This table covers 14 sheets that contain selenium. Its columns show the ionisation energy and minimum direct gap. Each value is the result of a calculation with HSE06@PBE, done in GPAW. A separate method, PBE+D3(BJ), was used earlier to relax the crystal structures.

```
crystal,form,ionisation energy (eV),minimum direct gap (eV)
HfSe2,single layer,5.912,2.420
SrSbSe3,single layer,6.506,2.362
GaSe,"turned 180°, Se over Ga",5.884,2.312
ZrHfSeS3,single layer,6.495,1.761
Ta2Se5,2 layers,6.496,1.601
Re3Te2Se2Br,2 layers,6.056,1.506
GeSn2Se6,single layer,6.250,1.455
Hf2Se3S,2 layers,6.057,1.385
ZrHf3Se8,2 layers,5.870,1.167
ZrHfSe4,2 layers,5.875,1.132
Bi4Se3S3,2 layers,5.965,0.972
Bi4TeSe5,2 layers,5.743,0.913
Bi2Se2S,2 layers,5.805,0.904
Bi2Se3,2 layers,5.773,0.878
```

The minimum direct gap and the ionisation energy tend to rise together. Where the minimum direct gap is larger, the ionisation energy is usually higher too. The tendency does not hold for HfSe2 and Ta2Se5. With 2.420 eV against 1.601 eV, HfSe2 has the larger minimum direct gap, but with 5.912 eV against 6.496 eV, its ionisation energy is lower.

GaSe and GeSn2Se6 also go against the trend. GaSe has the larger minimum direct gap, 2.312 eV against 1.455 eV. Yet its ionisation energy is lower, at 5.884 eV against 6.250 eV. On average, the ionisation energy is 5.822 eV for the 4 crystals that contain bismuth, and 6.140 eV for the others.